The table below lists the density, mean nearest-neighbour distance and maximum zone-centre phonon frequency without LO shift of 11 elemental crystals. All values were calculated with CHGNet 0.3.0 in the chgnet package.

| crystal | structure | density (g/cm³) | mean nearest-neighbour distance (Å) | max. phonon at Γ, no LO shift (cm⁻¹) |
|---|---|---|---|---|
| Cu | hcp | 8.935 | 2.55 | 180.4 |
| Sb | R-3m | 6.599 | 3.00 | 54.3 |
| Sn | diamond | 5.348 | 2.88 | 137.2 |
| Ge | diamond | 5.053 | 2.49 | 157.4 |
| Ge | C2/m | 4.854 | 2.49 | 200.7 |
| Ti | P6/mmm | 4.574 | 2.72 | 81.4 |
| C | diamond | 3.499 | 1.55 | 985.4 |
| Al | P6_3/mmc | 2.701 | 2.84 | 200.7 |
| Si | P6_3/mmc | 2.293 | 2.36 | 410.3 |
| Si | C2/m | 2.168 | 2.36 | 421.9 |
| Ca | P6_3/mmc | 1.577 | 3.91 | 129.3 |

The largest mean nearest-neighbour distance in this set belongs to Ca (3.91 Å) and the smallest to C (1.55 Å). As a rule, where the maximum zone-centre phonon frequency without LO shift is higher, the mean nearest-neighbour distance is smaller. Compare Al with Ge (diamond): although Al has the higher maximum zone-centre phonon frequency without LO shift, 200.7 cm⁻¹ as opposed to 157.4 cm⁻¹, its mean nearest-neighbour distance (2.84 Å) is larger than that of Ge (diamond) (2.49 Å).